Computed values of electron affinity, band gap and ionisation energy across films that contain indium

The table below lists the electron affinity, band gap and ionisation energy of 12 films that contain indium, calculated with PBE in CP2K. The atomic positions and cell parameters were fixed at the result of a preceding relaxation with PBEsol.

| crystal | crystal structure | film | electron affinity (eV) | band gap (eV) | ionisation energy (eV) |
|---|---|---|---|---|---|
| AlInSbN(11-20) | P3m1 | 3.9 Å | 3.513 | 1.540 | 5.05 |
| AlGa2In2As5(100) | Imm2 | 4.1 Å | 3.612 | 1.353 | 4.96 |
| In5P3N2(100) | Imm2 | 7.8 Å | 4.333 | 0.888 | 5.22 |
| Al2Ga2InAs5(11-20) | R3m | 4.1 Å | 3.641 | 1.684 | 5.33 |
| AlIn3N4(11-20) | P3m1 | 6.9 Å | 4.628 | 0.815 | 5.44 |
| GaInSbAs(11-20) | R3m | 6.5 Å | 4.434 | 0.212 | 4.65 |
| In3SbAsP(11-20) | P3m1 | 6.5 Å | 4.495 | 0.416 | 4.91 |
| Al5InN6(010) | C2/m | 13.3 Å | 4.075 | 0.416 | 4.49 |
| Y2ScInN4(11-20) | R-3m | 8.4 Å | 2.741 | 0.604 | 3.34 |
| MgAlInO4(11-20) | R3m | 8.2 Å | 3.903 | 1.933 | 5.84 |
| ScInSe3(11-20) | P6_3/mmc | 8.6 Å | 4.196 | 1.066 | 5.26 |
| AlInAsP(11-20) | R3m | 8.2 Å | 4.121 | 1.341 | 5.46 |

Crystals with a higher ionisation energy tend to have a larger band gap as well, although the relation is not strict. The tendency does not hold for AlIn3N4(11-20) and AlInSbN(11-20): with 5.44 eV the ionisation energy of AlIn3N4(11-20) is higher than the 5.05 eV of AlInSbN(11-20), while the band gap of AlIn3N4(11-20), 0.815 eV, is smaller than that of AlInSbN(11-20), 1.540 eV. The ionisation energy ranges from 3.34 eV for Y2ScInN4(11-20) to 5.84 eV for MgAlInO4(11-20).